# Computed values for crystals that contain yttrium: longitudinal speed of sound and mean nearest-neighbour distance

The following data cover 10 crystals that contain yttrium. Their longitudinal speed of sound and mean nearest-neighbour distance were calculated with PET-MAD-S 1.6, using UPET 0.3.1. The mean atomic mass is not a calculated result but follows from the formula.

| crystal | longitudinal speed of sound (km/s) | mean atomic mass (u) | mean nearest-neighbour distance (Å) |
|---|---|---|---|
| LuYCuOs (F-43m) | 3.727 | 129 | 2.9262 |
| Y2PdPtBi2 (R3m) | 3.759 | 150 | 2.8841 |
| YSc2P3 (P4/mmm) | 7.027 | 45 | 2.6826 |
| Y2ScInN4 (Pmmm) | 7.334 | 49 | 2.3503 |
| Y2Sc3N5 (Immm) | 8.362 | 38 | 2.2868 |
| YSc4InN6 (C2/m) | 8.152 | 39 | 2.2353 |
| YSc4N5 (I4/m) | 9.008 | 34 | 2.2129 |
| YGa2InN4 (P2/m) | 6.489 | 50 | 2.1762 |
| Y2Sc4AlGaN8 (P1) | 8.135 | 35 | 2.1341 |
| YGaN2 (P3m1) | 5.910 | 47 | 2.0212 |

Where the longitudinal speed of sound is higher, the mean atomic mass is generally lower. Compare Y2PdPtBi2 with LuYCuOs: the longitudinal speed of sound is 3.759 km/s for Y2PdPtBi2 and 3.727 km/s for LuYCuOs, so higher for Y2PdPtBi2, whereas the mean atomic mass of Y2PdPtBi2, 150 u, is higher than that of LuYCuOs, 129 u. For the 6 crystals that contain scandium, the longitudinal speed of sound averages 8.003 km/s. The remaining entries average 4.971 km/s. Of the crystals listed, YSc4N5 has the highest longitudinal speed of sound (9.008 km/s) and LuYCuOs the lowest longitudinal speed of sound (3.727 km/s).